In this example, the unnamed code and PBEsol were used to calculate the density of states near the Fermi level and maximum shift of a host atom for 9 point defects in crystals that contain zirconium, and the results are collected in the table below.

```
crystal      crystal structure                                                                   defect  DOS within 0.4 eV of the Fermi level (states/eV per atom)  max. shift of a host atom (Å)
Zr3WMo2N6                   R3                         W-on-Mo antisite (site 2 of 2), cell of 36 atoms                                                      0.264                           0.02
Zr2Fe                   I4/mcm                                             Fe vacancy, cell of 23 atoms                                                      1.176                           0.03
ZrCr2N3                 I4/mmm                      N vacancy (next to 5 Cr and 1 Zr), cell of 23 atoms                                                      0.419                           0.08
Zr4C3N                   Pm-3m                                              N vacancy, cell of 31 atoms                                                      0.240                           0.09
ZrV2               cubic Laves                                       V-on-Zr antisite, cell of 24 atoms                                                      1.762                           0.09
ZrRuAs                   P-62m                                             Ru vacancy, cell of 26 atoms                                                      0.524                           0.15
Zr2CN                     Pmmm  N interstitial, +3% biaxial strain in the (100) plane, cell of 33 atoms                                                      0.269                           0.58
Zr2Nb3SiCN3                 Cm                               Nb vacancy (6-fold site), cell of 29 atoms                                                      0.382                           1.15
ZrTiSi2                 Pmn2_1                                        Zr interstitial, cell of 33 atoms                                                      0.395                           3.35
```

Among these crystals, the V-on-Zr antisite in ZrV2 has the highest density of states near the Fermi level (1.762 states/eV per atom). The lowest value, 0.240 states/eV per atom, is found for the N vacancy in Zr4C3N. Within this table, knowing the maximum shift of a host atom of a crystal does not help to predict its density of states near the Fermi level in any clear way. The 5 crystals that contain nitrogen have a mean density of states near the Fermi level of 0.315 states/eV per atom. For the others, the mean is 0.964 states/eV per atom.